This table holds calculated elastic constant C12 and volume per atom for 12 crystals that contain gallium. The method is SevenNet-0, the program SevenNet 0.13.0.

| crystal | C12 (GPa) | volume per atom (Å³) |
|---|---|---|
| Li6GaIn5 (P3m1) | 30.1 | 19.819 |
| LiGaSe2 (R3m) | 30.2 | 24.172 |
| GaIn2As3 (P3m1) | 34.1 | 27.712 |
| Mg2GaCuS4 (I-42m) | 51.4 | 21.040 |
| GaInS3 (R3c) | 74.5 | 21.472 |
| LaGaHg (P-6m2) | 78.0 | 25.639 |
| Mg2GaPt (F-43m) | 94.9 | 16.416 |
| LiGa2Pt (Heusler) | 100.1 | 14.764 |
| GaAg2Pt (F-43m) | 124.2 | 16.519 |
| AlGaIn2O6 (P-6m2) | 139.9 | 11.619 |
| TiGa3N4 (Pm-3m) | 154.1 | 9.799 |
| AlGa3O6 (R3) | 167.2 | 9.732 |

Volume per atom and elastic constant C12 tend to move in opposite directions, a larger volume per atom mostly paired with a lower elastic constant C12. Exceptions exist. For LaGaHg, the volume per atom is 25.639 Å³ and the elastic constant C12 78.0 GPa, for Li6GaIn5 they are 19.819 Å³ and 30.1 GPa, so the volume per atom of LaGaHg is larger while its elastic constant C12 is higher. Of all entries, GaIn2As3 has the largest volume per atom (27.712 Å³) and AlGa3O6 the smallest (9.732 Å³).